## Crystals that contain manganese: band gap on the k-point mesh and net spin moment per atom

The table below lists the band gap on the k-point mesh and net spin moment per atom of 11 crystals that contain manganese, calculated with r2SCAN in VASP 6.6.1. All structures had first been relaxed with a separate method, PBE+U. Gaps under 0.1 eV are given as zero. You can get the mean atomic mass from the formula alone, without any calculation of the crystal.

\begin{tabular}{lrrrr}
\hline
crystal & structure & gap on the k-point mesh (eV) & net moment per atom (μB) & mean atomic mass (u) \\
\hline
KMnPO4 & P-1 & 3.1 & 0.00 & 27 \\
MnFeCO4 & Pnma & 1.0 & 0.00 & 27 \\
Sr4Mn3F14 & P-62m & 3.4 & 0.24 & 37 \\
K2MnZnF7 & Imma & 0.6 & 0.36 & 30 \\
CsMnAgF6 & Imma & 0.0 & 0.39 & 46 \\
Li3MnNi3O8 & C2/m & 0.0 & 0.40 & 25 \\
Mn2Ag5O6 & P-31m & 0.0 & 0.54 & 57 \\
Ca5Mn4O12 & P-62m & 0.8 & 0.67 & 29 \\
YMn3CuO8 & P3m1 & 0.4 & 0.69 & 34 \\
LiMnCuO2 & Pnma & 0.0 & 0.99 & 31 \\
CsK2Mn2O4 & Fddd & 0.0 & 1.00 & 43 \\
\hline
\end{tabular}

Crystals with a larger net spin moment per atom mostly have a smaller band gap on the k-point mesh. Not every pair follows this. For Ca5Mn4O12 and CsMnAgF6 the net spin moment per atom is 0.67 μB and 0.39 μB, and the band gap on the k-point mesh is 0.8 eV and 0.0 eV, so Ca5Mn4O12 has the larger net spin moment per atom but the larger band gap on the k-point mesh.